For 8 crystals of the Cu3Au type we calculated the longitudinal speed of sound, degree of spin polarisation near the Fermi level and maximum atomic spin moment with PBE, using VASP 6.6.1. The results are collected in the table below.

```
crystal  longitudinal speed of sound (km/s)  degree of spin polarisation (%)  max. spin moment of an atom (μB)
PrTl3                                   2.6                             54.3                              2.17
MnCu3                                   4.8                             58.0                              3.71
CoPd3                                   4.9                             68.3                              2.08
NbNi3                                   5.2                             36.5                              0.25
VPd3                                    5.3                             87.7                              1.40
Co3Rh                                   5.8                             53.8                              1.76
Co3Ru                                   6.0                              6.0                              1.03
Co3Mo                                   6.7                             10.9                              0.31
```

The table shows an inverse tendency between maximum atomic spin moment and longitudinal speed of sound. A larger maximum atomic spin moment mostly comes with a lower longitudinal speed of sound. Co3Rh and NbNi3 go against this tendency. The maximum atomic spin moment of Co3Rh (1.76 μB) is larger than that of NbNi3 (0.25 μB), yet its longitudinal speed of sound (5.8 km/s) is higher than the longitudinal speed of sound of NbNi3 (5.2 km/s). Group the rows into the 4 crystals that contain cobalt and the rest. The first group has a mean longitudinal speed of sound of 5.8 km/s, the second a mean of 4.5 km/s.